# Shear modulus and elastic constant C12 of crystals of space group Pa-3

The table below gives the calculated shear modulus and elastic constant C12 of 15 crystals of space group Pa-3, obtained with PET-OMAD-S in UPET.

```
crystal  shear modulus (GPa)  C12 (GPa)
CdSe2                   19.3         42
ZnSe2                   30.7         48
SiSb2                   19.3         51
FeS2                   128.6         51
CuSe2                   23.1         66
CoSe2                   73.0         67
NiSe2                   47.3         68
OsTe2                   81.7         68
PtSb2                   51.3         68
RhSe2                   49.2         87
NiP2                    83.8         90
SnO2                   101.2        142
HfO2                   107.7        154
GeO2                   150.9        161
SiO2                   221.7        173
```

Of these crystals, SiO2 has the highest elastic constant C12, at 173 GPa, whilst CdSe2 has the lowest elastic constant C12, at 42 GPa. On the whole, the elastic constant C12 is higher where the shear modulus is higher. One exception is FeS2, whose shear modulus of 128.6 GPa is higher than the 49.2 GPa of RhSe2, whilst its elastic constant C12, 51 GPa, is lower than 87 GPa.